The table below lists the mean nearest-neighbour distance and density of states near the Fermi level of 7 sheets that contain iodine, all calculated with LDA in GPAW 26.7.0.

```
crystal	form	mean nearest-neighbour distance (Å)	DOS within 0.2 eV of the Fermi level (states/eV per atom)
VIN	single layer	2.2103	0.8
NbIN	single layer	2.3164	0.5
TaIN	single layer	2.3169	0.5
CrPI	parallel, P over Cr	2.4479	0.6
WPI	single layer	2.5334	0.7
SbI2	single layer	3.2476	0.4
LaI2	single layer	3.2928	0.4
```

There is a general tendency for the density of states near the Fermi level to be lower in crystals whose mean nearest-neighbour distance is larger, with some exceptions. One exception to this is WPI, which has a larger mean nearest-neighbour distance than NbIN (2.5334 Å against 2.3164 Å), yet its density of states near the Fermi level of 0.7 states/eV per atom is higher than the 0.5 states/eV per atom of NbIN.